Crystals that contain fluorine: calculated mean nearest-neighbour distance and bulk modulus

For 8 crystals that contain fluorine, the mean nearest-neighbour distance and bulk modulus were calculated with PBEsol in Quantum ESPRESSO. The values are collected in the following table. The mean atomic mass requires no calculation, since it is determined by the formula alone.

\begin{tabular}{lrrr}
\hline
crystal & mean atomic mass (u) & mean nearest-neighbour distance (Å) & bulk modulus (GPa) \\
\hline
NaLi2F3 (Immm) & 15.64 & 2.020 & 61 \\
NaF (rock salt) & 20.99 & 2.323 & 49 \\
K4H3F (Pm-3m) & 22.30 & 2.737 & 19 \\
K3SF (Pm-3m) & 33.67 & 2.700 & 27 \\
K3SeF (Pm-3m) & 43.05 & 2.740 & 25 \\
CaZnAsF (P4/nmm) & 49.84 & 2.439 & 66 \\
K3TeF (Pm-3m) & 52.78 & 2.823 & 23 \\
Rb4Br3F (Pm-3m) & 75.07 & 3.331 & 15 \\
\hline
\end{tabular}

The table shows a tendency for the mean nearest-neighbour distance to be smaller in crystals whose bulk modulus is higher. One counterexample is K3SeF, whose bulk modulus of 25 GPa is higher than that of K4H3F (19 GPa). Its mean nearest-neighbour distance of 2.740 Å is nevertheless larger than the 2.737 Å found for K4H3F. The bulk modulus ranges from 15 GPa for Rb4Br3F to 66 GPa for CaZnAsF. Splitting the table by whether the crystals contain potassium gives a mean bulk modulus of 24 GPa for those 4 and 48 GPa for the rest. When one element is exchanged for the next member further down its group, as in K3SF 27 GPa, K3SeF 25 GPa, K3TeF 23 GPa, the bulk modulus drops each time.